## Computed effective electron mass and band gap for crystals that contain zinc

Using VASP 6.6.1 at the PBEsol level, the effective electron mass and band gap were worked out for 15 crystals that contain zinc, as the table shows. Before these calculations, the crystal structures had been relaxed with PBE. The mean atomic mass in the table was not a result of the calculations. It followed directly from the chemical formula.

```
crystal       structure  electron mass (mₑ)  band gap (eV)  mean atomic mass (u)
MgZnSn2O6            R3                0.22            1.8                    42
HfZn2SnN4            Pc                0.20            1.2                    60
MgZr4ZnO10         Amm2                1.75            4.2                    38
Zn3As2O8           C2/c                0.35            2.2                    36
ZnCdSiO4           Pmma                0.22            1.0                    39
MgZnCdO3           P3m1                0.13            0.4                    42
MgZnW2O8             P2                1.59            2.9                    49
Zn4SiGe2SnN8         P1                0.18            1.5                    42
Sc2ZnO4          spinel                0.41            2.9                    31
MgZnGe2O6            R3                0.26            2.6                    33
NbVZnCdO7            P1                1.77            2.8                    39
Zn3P2O8            C2/c                0.44            3.3                    30
ZnPbSeS            P3m1                0.75            0.7                    96
MgZnSi2O6            R3                0.36            4.2                    24
MgZn3O4           P-43m                0.19            1.2                    36
```

Among these crystals, NbVZnCdO7 had the largest effective electron mass, at 1.77 mₑ, and MgZnCdO3 the smallest, at 0.13 mₑ. The band gap and the effective electron mass tended to go up together in this table. One exception was MgZnSn2O6 compared with ZnPbSeS. Its band gap was larger, at 1.8 eV versus 0.7 eV, but its effective electron mass, at 0.22 mₑ, was smaller than the 0.75 mₑ of ZnPbSeS. The series MgZnSi2O6 0.36 mₑ, MgZnGe2O6 0.26 mₑ, MgZnSn2O6 0.22 mₑ replaced one element by the next one down its group, and the effective electron mass dropped with each step.